This table collects the calculated electron affinity, minimum direct gap and ionisation energy of 11 films with (001) faces. All values come from PBE calculations carried out in VASP. All crystal structures were relaxed beforehand with PBEsol.

```
crystal	crystal structure	film	electron affinity (eV)	minimum direct gap (eV)	ionisation energy (eV)
Ba5P4(001)	Pnma	8.4 Å	1.346	0.9	2.1
CsI(001)	rock salt	7.6 Å	1.429	4.0	5.4
HfO2(001)	I4_1/amd	13.1 Å	2.316	3.7	5.9
Ge(001)	diamond	5.7 Å, H-capped	3.241	1.9	5.1
SnTe(001)	rock salt	6.3 Å	3.273	0.5	3.8
Si(001)	diamond	5.4 Å, H-capped	3.388	2.0	5.4
SiGeN2O(001)	P2_1	4.8 Å	3.992	2.8	6.5
ZrTiO4(001)	I4_1/a	7.8 Å	4.316	3.2	7.4
Al2Ge2O7(001)	C2/c	13.7 Å	4.437	3.4	7.9
TiO2(001)	I4_1/amd	12.0 Å	4.749	1.8	6.1
SnSO(001)	P2_13	5.7 Å	5.412	0.6	6.0
```

Where the electron affinity is larger, the ionisation energy is generally higher too. The tendency does not hold for SnSO(001) and ZrTiO4(001). Here the crystal with the larger electron affinity, SnSO(001) (5.412 eV against 4.316 eV), has the lower ionisation energy (6.0 eV against 7.4 eV). Taking the 6 crystals that contain oxygen separately gives a mean electron affinity of 4.204 eV, while the remaining crystals average 2.535 eV.